### Calculated values of maximum atomic spin moments for a set of crystals of space group C2/m

For this table we calculated the maximum atomic spin moments of 12 crystals of space group C2/m, using WC as implemented in FLEUR. Structure relaxation was done in an earlier step, using PBEsol. The mean atomic mass column needs no calculation of its own, since the formula fixes it.

```
crystal     max. spin moment of an atom (μB)  mean atomic mass (u)
MnCuO2                                  3.48                  37.6
Sr2RuBiO6                               1.68                  58.1
MnCr2S4                                 3.70                  41.0
Fe5Ni2                                  2.28                  56.7
MnFe2                                   1.45                  55.5
Li3Co2CuO6                              0.76                  24.9
CrPtO2                                  2.37                  69.8
Co3Ni2                                  1.68                  58.8
Sr2NbRuO6                               0.60                  46.5
TaFeSi2Pb2                              2.45                 117.9
ScFe2BiO6                               1.64                  46.2
Au4Mo                                   1.23                 176.8
```

In this table, mean atomic mass and maximum atomic spin moment do not appear to be related in any clear way.